Computed maximum gap near the Fermi level, defect formation energy, maximum atomic spin moment and outward shift of the neighbours of nitrogen vacancies in crystals that contain nitrogen

The table below lists the maximum gap near the Fermi level, defect formation energy, maximum atomic spin moment and outward shift of the neighbours of 8 nitrogen vacancies in crystals that contain nitrogen, all calculated with r2SCAN in the unnamed code.

| crystal | crystal structure | defect | max. gap near the Fermi level (eV) | defect formation energy (eV) | max. spin moment of an atom (μB) | mean outward shift of neighbours (Å) |
|---|---|---|---|---|---|---|
| Al5GaN6 | Cm | N vacancy (site 3 of 6), cell of 35 atoms | 2.461 | 6.633 | 0.0 | −0.016 |
| AlGa2N3 | Imm2 | N vacancy (next to 1 Al and 3 Ga), cell of 29 atoms | 2.061 | 4.595 | 0.1 | −0.056 |
| Si2Ge3SnN8 | Pm | N vacancy (site 3 of 8), cell of 41 atoms | 0.985 | 4.632 | 0.1 | −0.028 |
| ScAl3N4 | Pm-3m | N vacancy (next to 4 Al and 2 Sc), cell of 31 atoms | 1.500 | 4.766 | 0.1 | 0.011 |
| Li2PNO2 | Cmc2_1 | N vacancy, cell of 47 atoms | 1.794 | 4.335 | 0.1 | −0.015 |
| Ge2SiN4 | Cc | N vacancy (site 2 of 4), cell of 27 atoms | 0.795 | 3.567 | 0.1 | −0.071 |
| SiGe5N8 | I-4 | N vacancy (next to 2 Ge and 1 Si), cell of 27 atoms | 0.900 | 3.664 | 0.1 | −0.046 |
| SrN6 | Fddd | N vacancy (3-fold site), cell of 55 atoms | 3.570 | 0.683 | 0.2 | −0.578 |

There is an inverse tendency here: a larger maximum atomic spin moment usually comes with a lower defect formation energy. The highest defect formation energy in the table belongs to the N vacancy in Al5GaN6, at 6.633 eV, and the lowest to the N vacancy in SrN6, at 0.683 eV.